## Computed band gap and lattice parameter a of crystals of space group I-42m

The table below lists band gap and lattice parameter a for 13 crystals of space group I-42m, all calculated with optB88-vdW in SIESTA.

```
crystal     band gap (eV)  a (Å)
Cu2HgSnS4             0.0   5.70
Cu2HgSnSe4            0.0   6.00
BaCaRu2O6             0.0   5.57
CaRu2PbO6             0.0   5.50
Zn2GaCuTe4            0.5   6.14
ScTi2CuO6             0.8   5.26
NaMn2InTe4            1.0   6.62
Ca2InAgSe4            1.1   6.55
NaMn2InS4             1.4   5.84
NaMn2InSe4            1.4   6.17
Mg2ScCuS4             2.1   5.59
HfTi3O8               2.5   4.88
Hf3TiO8               3.3   5.04
```

The 3 crystals that contain titanium have a mean band gap of 2.2 eV, against 0.8 eV for the rest. There is no obvious pattern connecting band gap with lattice parameter a in the table.